# Crystals of space group P4/mmm, calculated maximum atomic spin moments

This table covers 10 crystals of space group P4/mmm. Listed are maximum atomic spin moments, calculated at the PBE level with VASP 6.6.1. All structures had been relaxed with PBEsol before these calculations. Mean atomic mass is taken from the formula and is not an output of the calculations.

```
crystal,mean atomic mass (u),max. spin moment of an atom (μB)
CoNiPt6,161.0,2.001
CoNi6Pd,64.7,1.775
Mg2VFeO6,25.1,2.208
La2AlRuO6,50.2,0.423
Al2Ni3,46.0,0.210
CoCu,61.2,1.642
TiRuCN,43.7,0.226
ZrCrN2,42.8,2.692
Co4NiAg2Pt,88.2,1.743
Mn2InAu,105.4,3.526
```

In this table, mean atomic mass and maximum atomic spin moment show no clear relation. The largest maximum atomic spin moment in the table belongs to Mn2InAu at 3.526 μB, the smallest to Al2Ni3 at 0.210 μB. These calculations do not show whether all of these crystals can be made. Some exist only on paper.